### Maximum gap near the Fermi level and distance to the site's neighbours of point defects in crystals that contain nitrogen from calculation

For 9 point defects in crystals that contain nitrogen, the table reports maximum gap near the Fermi level and distance to the site's neighbours. All entries come from PBEsol calculations run in VASP.

| crystal | crystal structure | defect | max. gap near the Fermi level (eV) | mean distance to neighbours (Å) |
|---|---|---|---|---|
| Al2GaN3 | Cmc2_1 | Si-doped, cell of 24 atoms | 3.31 | 1.777 |
| Al3BN4 | P-42m | Si-doped, +2.4% biaxial strain in the (001) plane, cell of 32 atoms | 2.31 | 1.745 |
| MgSiN2 | Pna2_1 | 25% Sb | 2.00 | 2.109 |
| Al5Ga3N8 | P3m1 | 12.5% C | 1.35 | 2.006 |
| Ge3N4 | Fd-3m | 16.7% In | 1.32 | 2.049 |
| AlGa2N3 | Immm | 6.67% C | 0.87 | 2.088 |
| ScInN2 | R-3m | 6.25% C | 0.60 | 2.322 |
| Sc3Al2N5 | C2/m | Sr-doped, cell of 30 atoms | 0.55 | 2.381 |
| YSc5GaN7 | Cm | 14.3% S | 0.36 | 2.489 |

Sorting by distance to the site's neighbours shows a tendency: the larger the distance to the site's neighbours, the smaller the maximum gap near the Fermi level, with some departures. Consider MgSiN2 with 25% Sb and Ge3N4 with 16.7% In. Although the distance to the site's neighbours of MgSiN2 with 25% Sb is larger (2.109 Å against 2.049 Å), its maximum gap near the Fermi level is larger: 2.00 eV against 1.32 eV. Among all entries, Si-doped Al2GaN3 shows the largest maximum gap near the Fermi level (3.31 eV) and YSc5GaN7 with 14.3% S the smallest (0.36 eV).